**Crystals that contain bromine: volume per atom and density**

For 15 crystals that contain bromine, the volume per atom and density were calculated with PBE, using the unnamed code, and the results are collected in the table. Unlike the other columns, the mean atomic mass needs no calculation. It is fixed by the chemical formula.

<table>
<tr><th>crystal</th><th>volume per atom (Å³)</th><th>mean atomic mass (u)</th><th>density (g/cm³)</th></tr>
<tr><td>HfBr (rock salt)</td><td>21.80</td><td>129</td><td>9.8</td></tr>
<tr><td>Cs4Br (Pm-3m)</td><td>86.35</td><td>122</td><td>2.4</td></tr>
<tr><td>CsBr2 (P4/nmm)</td><td>41.66</td><td>98</td><td>3.9</td></tr>
<tr><td>In2TeBr4 (P6mm)</td><td>44.50</td><td>97</td><td>3.6</td></tr>
<tr><td>Hf2Pd2Se2Br2O3 (Immm)</td><td>22.59</td><td>85</td><td>6.3</td></tr>
<tr><td>Hf2Pd2Se2Br2O3 (P6mm)</td><td>22.23</td><td>85</td><td>6.4</td></tr>
<tr><td>RbZrBr2 (P4/mmm)</td><td>27.02</td><td>84</td><td>5.2</td></tr>
<tr><td>RbBr (R3m)</td><td>59.05</td><td>83</td><td>2.3</td></tr>
<tr><td>RbBr (P2_1/m)</td><td>43.59</td><td>83</td><td>3.1</td></tr>
<tr><td>SrBr2 (anatase)</td><td>44.15</td><td>82</td><td>3.1</td></tr>
<tr><td>NaSrBr3 (cubic perovskite)</td><td>42.37</td><td>70</td><td>2.7</td></tr>
<tr><td>TiBr (zinc blende)</td><td>26.87</td><td>64</td><td>3.9</td></tr>
<tr><td>Be2Br3 (P4/mbm)</td><td>22.89</td><td>52</td><td>3.7</td></tr>
<tr><td>K4SBr2 (I4/mmm)</td><td>43.39</td><td>50</td><td>1.9</td></tr>
<tr><td>Mg3Br (P6_3/mmc)</td><td>28.71</td><td>38</td><td>2.2</td></tr>
</table>

Of all crystals in the table, HfBr has the highest density, at 9.8 g/cm³, and K4SBr2 the lowest, at 1.9 g/cm³. In most pairs of crystals, the one with the larger volume per atom has the lower density.

The tendency does not hold for In2TeBr4 compared with Mg3Br. With 44.50 Å³ its volume per atom is larger than the 28.71 Å³ of Mg3Br, while its density of 3.6 g/cm³ is higher than 2.2 g/cm³. The atoms of In2TeBr4 take up more room than those of Mg3Br, yet In2TeBr4 is denser. The reason is the mean atomic mass, which is 97 u for In2TeBr4 and 38 u for Mg3Br. Although HfBr (21.80 Å³) and Hf2Pd2Se2Br2O3 (P6mm) (22.23 Å³) hardly differ in volume per atom, the density is 9.8 g/cm³ for the first and 6.4 g/cm³ for the second.